The table lists mean nearest-neighbour distance, density of states near the Fermi level and density for 12 crystals that contain iridium, all calculated at the vdW-DF-C09 level with SIESTA 5.4.2.

```
crystal             structure  mean nearest-neighbour distance (Å)  DOS within 0.2 eV of the Fermi level (states/eV per atom)  density (g/cm³)
IrWO4                   P-6m2                                 2.07                                                      0.976             10.6
SrIrO3       cubic perovskite                                 2.14                                                      0.856              8.9
NiPd3Ir2Si3                Pm                                 2.38                                                      0.506             11.5
NiPtIr2Si4                 Pm                                 2.39                                                      0.244             11.1
Al3Cu2Ir                 Fmm2                                 2.43                                                      0.328              8.0
Al4CoNi2Ir               Pmmm                                 2.49                                                      0.457              8.1
Co2NiIr                  Pmm2                                 2.50                                                      1.161             13.3
Al2Ir                  P4/mmm                                 2.56                                                      0.315              7.9
BaMnIrAs2               I-4m2                                 2.64                                                      0.547              8.6
Pt2IrTe6                 C2/m                                 2.69                                                      0.236             10.0
PtIr7                    Cmmm                                 2.71                                                      0.992             22.4
ScIr3              Cu3Au type                                 2.76                                                      0.994             17.4
```

At 2.76 Å, the mean nearest-neighbour distance of ScIr3 is the largest in the set, while IrWO4 sits at the bottom with 2.07 Å. Here the mean nearest-neighbour distance gives no useful hint about the density. For Pt2IrTe6 the mean nearest-neighbour distance is 2.69 Å and for PtIr7 it is 2.71 Å, nearly equal. The density, however, is 10.0 g/cm³ for Pt2IrTe6 and 22.4 g/cm³ for PtIr7.